# Calculated band gaps of crystals that contain nitrogen

The band gaps of 10 crystals that contain nitrogen are listed below. They were computed with GPAW with local orbitals, using LDA. The geometry of each crystal was relaxed beforehand, using r2SCAN+rVV10. The mean atomic mass depends only on the formula, not on the calculations. LDA usually gives band gaps that are smaller than measured.

| crystal | structure | band gap (eV) | mean atomic mass (u) |
|---|---|---|---|
| Ga2PN | Amm2 | 0.000 | 46 |
| Al3GaSbN3 | P3m1 | 0.000 | 39 |
| B3AsN2 | R32 | 1.020 | 23 |
| B3PN2 | R32 | 1.687 | 15 |
| B4PN3 | Imm2 | 1.351 | 15 |
| Al2PN | Amm2 | 0.158 | 25 |
| B4P3N | Imm2 | 0.350 | 19 |
| BN | P6_3/mmc | 4.005 | 12 |
| B2PN | Amm2 | 0.406 | 17 |
| BN | Fmm2 | 3.209 | 12 |

Consider B2PN 0.406 eV, Al2PN 0.158 eV, Ga2PN 0.000 eV. Only one element changes, going down its group. The band gap drops each time. As a tendency, the mean atomic mass is lower in crystals whose band gap is larger. This does not hold for every pair.

B3AsN2 and B4P3N go against this tendency. The band gap of B3AsN2 is larger, 1.020 eV against 0.350 eV. Yet its mean atomic mass is higher, 23 u against 19 u. The 7 crystals that contain boron have a mean band gap of 1.718 eV. For the others, the mean is 0.053 eV.